This table collects 6 crystals that contain aluminium. Their effective electron masses were calculated with GPAW 26.7.0 at the LDA level. Structure relaxation was done in an earlier step, using rev-vdW-DF2. Mean atomic masses are taken from the formulas and are not part of the calculated output.

```
crystal    structure  electron mass (mₑ)  mean atomic mass (u)
AlTlBr4         C2/m                 0.8                    92
AlGa3B2N6       Amm2                 0.3                    28
Al2B2PN3        Pmm2                 0.3                    19
AlGaB2N4       P-6m2                 0.7                    22
AlB4N5            Cm                 0.9                    14
Al2B2AsN3       Pmm2                 0.3                    24
```

For these crystals, mean atomic mass and effective electron mass vary largely independently of each other.